Calculations with PBE+D3, performed in VASP, provide the minimum direct gap and ionisation energy of the 12 films with (11-20) faces tabulated below. The underlying structures are those obtained from an earlier relaxation with PBE.

```
crystal,crystal structure,film,minimum direct gap (eV),ionisation energy (eV)
CaGaGeH(11-20),P3m1,10.4 Å,0.70,4.160
LaAgO2(11-20),R-3m,7.7 Å,2.75,4.319
Al2BiAs(11-20),P3m1,6.4 Å,0.59,4.674
GaInSbAs(11-20),P3m1,8.7 Å,0.90,4.851
CuCl(11-20),wurtzite,7.7 Å,1.42,5.091
MgGeN2(11-20),P3m1,4.9 Å,0.81,5.224
InAlN2(11-20),P3m1,8.3 Å,0.94,5.268
Al3As2P(11-20),P3m1,6.0 Å,0.46,5.415
Al2AsP(11-20),R3m,6.0 Å,0.37,5.438
MgZnO2(11-20),R3m,9.8 Å,1.94,5.526
MgCdTe2(11-20),R3m,9.3 Å,1.85,5.585
Ga2O3(11-20),R-3,10.2 Å,2.05,7.644
```

Knowledge of the minimum direct gap of a crystal in this table gives little indication of its ionisation energy. Of all crystals listed, LaAgO2(11-20) shows the largest minimum direct gap (2.75 eV). At the other end of the range stands Al2AsP(11-20), with 0.37 eV. The 3 crystals that contain oxygen have a mean minimum direct gap of 2.25 eV, compared with 0.89 eV for the remaining ones.